The bulk modulus, maximum zone-centre phonon frequency without LO shift, Debye temperature and Poisson's ratio of 9 crystals of space group I4/mmm were calculated with PET-OMAD-S, using UPET 0.3.1, and are collected in the table.

| crystal | bulk modulus (GPa) | max. phonon at Γ, no LO shift (cm⁻¹) | elastic Debye temperature (K) | Poisson's ratio |
|---|---|---|---|---|
| Ca4P2O | 63.8 | 461 | 492.2 | 0.211 |
| HfCo2Si2 | 188.9 | 527 | 477.6 | 0.268 |
| Ca4As2O | 59.0 | 428 | 409.7 | 0.208 |
| NbGa3 | 122.6 | 236 | 387.6 | 0.263 |
| Ca4Sb2O | 51.0 | 346 | 328.5 | 0.228 |
| TlPd3 | 155.2 | 189 | 242.8 | 0.367 |
| BaCaPd4Bi4 | 59.1 | 183 | 153.8 | 0.368 |
| Ba2Hg | 15.7 | 85 | 133.2 | 0.188 |
| Ga4Ag3 | 74.0 | 159 | 121.1 | 0.454 |

- The Debye temperature of Ca4P2O, 492.2 K, is the highest Debye temperature in the set. At the other end lies Ga4Ag3, with 121.1 K.
- The data show a tendency for the Debye temperature to be higher in crystals whose maximum zone-centre phonon frequency without LO shift is higher.
- HfCo2Si2 and Ca4P2O run counter to this trend. The maximum zone-centre phonon frequency without LO shift is 527 cm⁻¹ for HfCo2Si2 and 461 cm⁻¹ for Ca4P2O, whereas the Debye temperature is 477.6 K and 492.2 K, so that the Debye temperature of HfCo2Si2 is lower despite its higher maximum zone-centre phonon frequency without LO shift.